Change in volume per atom and distance to the site's neighbours calculated for lead-doped crystals that contain gold

Listed below are the change in volume per atom and distance to the site's neighbours of 10 lead-doped crystals that contain gold. The values were calculated with VASP at the PBEsol level.

| crystal | crystal structure | defect | change in volume (%) | mean distance to neighbours (Å) |
|---|---|---|---|---|
| Au5Sn | R32 | Pb-doped, cell of 24 atoms | 0.953 | 2.9890 |
| LaAuO2 | P6_3/mmc | Pb-doped, cell of 32 atoms | −0.121 | 2.4356 |
| In2Ag9Au | P4/mmm | Pb-doped, cell of 24 atoms | 1.467 | 2.9711 |
| GaInAu | half-Heusler | Pb-doped, cell of 24 atoms | 1.141 | 2.8231 |
| ScAuO2 | R-3m | Pb-doped, cell of 28 atoms | 4.302 | 2.4383 |
| AgAuF4 | I4/mcm | Pb-doped, cell of 24 atoms | 2.561 | 2.5066 |
| Au5Sb | R32 | Pb-doped, cell of 24 atoms | 0.494 | 2.9962 |
| NaAuTe | P6_3/mmc | Pb-doped, cell of 24 atoms | 2.529 | 3.0846 |
| AlAuTe2 | R3m | Pb-doped, cell of 28 atoms | 1.618 | 3.1010 |
| CdAuSn2 | P-3m1 | Pb-doped, cell of 36 atoms | 1.587 | 3.1276 |

A clear connection between distance to the site's neighbours and change in volume per atom cannot be established from these data. The largest distance to the site's neighbours is found for Pb-doped CdAuSn2 (3.1276 Å), the smallest for Pb-doped LaAuO2 (2.4356 Å).